The band gap and formation energy of crystals that contain potassium

This table gives the band gap and formation energy for 6 crystals that contain potassium. The values come from calculations with PBEsol, done in VASP.

```
crystal     structure  band gap (eV)  formation energy (eV/atom)
KLaHfRuO6       F-43m           0.00                      -2.555
K3ScCl6         Fm-3m           4.08                      -2.044
KNa2N9           C2/m           4.10                      -0.204
KNaSb2O6           R3           2.71                      -1.713
KLaHfO4        P4/nmm           3.42                      -3.205
K2Al2TeSO2       Pmm2           0.00                      -1.487
```

In this table, the formation energy and the band gap show no clear relation. Band gaps calculated with PBEsol are usually smaller than measured ones.